## Tabulated maximum gap near the Fermi level, change in volume per atom and distance to the site's neighbours for point defects in crystals that contain oxygen

The table that follows gives calculated values of maximum gap near the Fermi level, change in volume per atom and distance to the site's neighbours for 8 point defects in crystals that contain oxygen. All calculations were run in VASP 6.6.1 with r2SCAN.

| crystal | crystal structure | defect | max. gap near the Fermi level (eV) | change in volume (%) | mean distance to neighbours (Å) |
|---|---|---|---|---|---|
| Na2Ta4O11 | R-3c | Ag-doped, cell of 34 atoms | 3.3 | 0.2 | 2.644 |
| YCuO2 | R-3m | La-doped, cell of 28 atoms | 2.9 | 2.4 | 2.416 |
| Y2TaNbO8 | C2 | 6.25% P | 1.2 | 7.2 | 2.403 |
| BaHf2SnO6 | Pmm2 | 16.7% F | 2.0 | 1.1 | 2.173 |
| ZrO2 | P2_1/c | Rh-doped, cell of 24 atoms | 1.5 | -0.7 | 2.160 |
| TiO2 | P4_2/mnm | 12.5% Pd | 1.0 | 0.4 | 1.996 |
| NaCaBO3 | C2/c | 16.7% Cl | 2.5 | 24.6 | 1.961 |
| MgBi2O6 | P4_2/mnm | 25% As | 1.0 | -6.7 | 1.861 |

A larger maximum gap near the Fermi level generally goes along with a larger distance to the site's neighbours in this table. The tendency is not without exceptions. Thus NaCaBO3 with 16.7% Cl has a larger maximum gap near the Fermi level than Y2TaNbO8 with 6.25% P (2.5 eV against 1.2 eV), yet its distance to the site's neighbours is smaller: 1.961 Å compared with 2.403 Å. Within this set, Ag-doped Na2Ta4O11 shows the largest distance to the site's neighbours and MgBi2O6 with 25% As the smallest.